**Crystals of space group Fm-3m that contain iodine: band gap, maximum zone-centre phonon frequency without LO shift, mean nearest-neighbour distance and minimum optical phonon frequency**

Using the unnamed code and PBEsol, the band gap, maximum zone-centre phonon frequency without LO shift, mean nearest-neighbour distance and minimum optical phonon frequency were calculated for 7 crystals of space group Fm-3m that contain iodine, as listed in the table below.

```
crystal  band gap (eV)  max. phonon at Γ, no LO shift (cm⁻¹)  mean nearest-neighbour distance (Å)  min. optical phonon at Γ (cm⁻¹)
Cs2HfI6           2.02                                151.43                               3.1052                            14.35
Cs2TeI6           1.15                                161.23                               3.1923                            11.96
Cs2WI6            0.00                                163.57                               3.0051                            28.43
Na6CdI8           2.57                                175.57                               3.0995                            37.21
Cs2ZrI6           1.65                                180.14                               3.1194                            13.59
Cs2PdI6           0.00                                201.11                               2.9682                            31.27
Na2PdI6           0.00                                213.65                               2.9233                           -62.31
```

The largest mean nearest-neighbour distance belongs to Cs2TeI6, and the smallest to Na2PdI6. In general, where the maximum zone-centre phonon frequency without LO shift is higher, the mean nearest-neighbour distance is smaller, with some exceptions. Cs2ZrI6 and Cs2WI6 go against this: Cs2ZrI6 has a maximum zone-centre phonon frequency without LO shift of 180.14 cm⁻¹ and Cs2WI6 one of 163.57 cm⁻¹, but the mean nearest-neighbour distance is 3.1194 Å for Cs2ZrI6 and 3.0051 Å for Cs2WI6, so that of Cs2ZrI6 is larger. The band gaps here come from PBEsol, which usually gives smaller values than experiment. Negative entries in the phonon table are how imaginary frequencies are written here. Where one appears, the structure is not stable as given.